### Calculated formation energy, volume per atom and density of crystals of space group P4/nmm that contain nickel

The following table gives calculated values for the formation energy, volume per atom and density of 13 crystals of space group P4/nmm that contain nickel. All values come from PET-OMat-S calculations performed in UPET.

```json
[
  {"crystal": "NiRu", "formation energy (eV/atom)": 0.1120, "volume per atom (Å³)": 12.39, "density (g/cm³)": 10.7},
  {"crystal": "Ni2AuPdSn2", "formation energy (eV/atom)": -0.2007, "volume per atom (Å³)": 17.15, "density (g/cm³)": 10.6},
  {"crystal": "NiRhAs", "formation energy (eV/atom)": -0.3770, "volume per atom (Å³)": 13.36, "density (g/cm³)": 9.8},
  {"crystal": "NiAg2Sn", "formation energy (eV/atom)": -0.0256, "volume per atom (Å³)": 17.08, "density (g/cm³)": 9.6},
  {"crystal": "CoNiCu4Ag2", "formation energy (eV/atom)": 0.2038, "volume per atom (Å³)": 13.07, "density (g/cm³)": 9.3},
  {"crystal": "NiCu", "formation energy (eV/atom)": 0.0150, "volume per atom (Å³)": 11.22, "density (g/cm³)": 9.0},
  {"crystal": "CoNi", "formation energy (eV/atom)": 0.0039, "volume per atom (Å³)": 10.80, "density (g/cm³)": 9.0},
  {"crystal": "FeNi", "formation energy (eV/atom)": -0.0222, "volume per atom (Å³)": 11.20, "density (g/cm³)": 8.5},
  {"crystal": "LaCoNiGe2", "formation energy (eV/atom)": -0.6358, "volume per atom (Å³)": 17.42, "density (g/cm³)": 7.7},
  {"crystal": "TiNi", "formation energy (eV/atom)": -0.3270, "volume per atom (Å³)": 13.58, "density (g/cm³)": 6.5},
  {"crystal": "ZrNiP2", "formation energy (eV/atom)": -0.9725, "volume per atom (Å³)": 14.53, "density (g/cm³)": 6.1},
  {"crystal": "BaNiS2", "formation energy (eV/atom)": -1.1877, "volume per atom (Å³)": 21.99, "density (g/cm³)": 4.9},
  {"crystal": "CoNiSi4", "formation energy (eV/atom)": -0.4222, "volume per atom (Å³)": 12.96, "density (g/cm³)": 4.9}
]
```

The volume per atom is largest for BaNiS2, with 21.99 Å³, and smallest for CoNi, with 10.80 Å³. A higher formation energy is usually accompanied by a smaller volume per atom in this table. Not every crystal fits. NiAg2Sn has a higher formation energy than CoNiSi4 (-0.0256 eV/atom against -0.4222 eV/atom), but a larger volume per atom (17.08 Å³ against 12.96 Å³).